Crystals that contain iron: mean nearest-neighbour distance, net spin moment per atom and density

Below are mean nearest-neighbour distance, net spin moment per atom and density of 7 crystals that contain iron. We calculated them with VASP 6.6.1 at the PBE level. The column for mean atomic mass comes from the formula alone.

| crystal | mean nearest-neighbour distance (Å) | net moment per atom (μB) | density (g/cm³) | mean atomic mass (u) |
|---|---|---|---|---|
| Fe9NiPt2 (P4/mmm) | 2.53 | 2.17 | 10.44 | 79 |
| Mn2FeCo2Ni2Cu (P4mm) | 2.46 | 1.64 | 8.24 | 58 |
| Mn3Fe5 (Im-3m) | 2.44 | 1.72 | 8.27 | 56 |
| TmFe2Si2 (I4/mmm) | 2.43 | 0.28 | 7.50 | 67 |
| Fe4As (P-43m) | 2.24 | 1.78 | 6.50 | 60 |
| Sr3Fe2O6 (I4/mmm) | 2.11 | 0.78 | 5.09 | 43 |
| Sr2FeO4 (I4/mmm) | 2.10 | 0.47 | 5.27 | 42 |

A larger mean nearest-neighbour distance mostly goes with a higher density here. An example against the trend: Mn2FeCo2Ni2Cu has a mean nearest-neighbour distance of 2.46 Å, Mn3Fe5 one of 2.44 Å. The density of Mn2FeCo2Ni2Cu is 8.24 g/cm³, which is lower than 8.27 g/cm³ for Mn3Fe5. The density ranges from 5.09 g/cm³ for Sr3Fe2O6 to 10.44 g/cm³ for Fe9NiPt2.